## Elastic constant C11, shear modulus and elastic constant C13 of crystals of three elements

The table lists the elastic constant C11, shear modulus and elastic constant C13 of 9 crystals of three elements, calculated with PET-OMat-S in UPET 0.3.1.

| crystal | structure | C11 (GPa) | shear modulus (GPa) | C13 (GPa) |
|---|---|---|---|---|
| NbWSi | P-62m | 374.94 | 110.2 | 160 |
| Co3Ni2Si10 | I4/mmm | 234.50 | 53.8 | 129 |
| CuPd2Sn | P4/mmm | 172.10 | 45.5 | 117 |
| VIn3O6 | R3 | 263.32 | 58.9 | 108 |
| Sc3AlN4 | R-3m | 399.73 | 137.9 | 88 |
| Ga2InN3 | P3m1 | 267.11 | 83.3 | 69 |
| Ti2Al2Cu | R3m | 121.77 | 23.6 | 62 |
| CaMg2N2 | P-3m1 | 208.31 | 72.3 | 50 |
| Zn3Te2Se | P3m1 | 78.98 | 22.0 | 24 |

Sc3AlN4 has the highest elastic constant C11 in the table (399.73 GPa), and Zn3Te2Se has the lowest elastic constant C11 (78.98 GPa). For most crystals, the higher the shear modulus, the higher the elastic constant C11. Compare CaMg2N2 and Co3Ni2Si10. With 72.3 GPa, the shear modulus of CaMg2N2 is higher than the 53.8 GPa of Co3Ni2Si10, yet its elastic constant C11, 208.31 GPa, is lower than 234.50 GPa.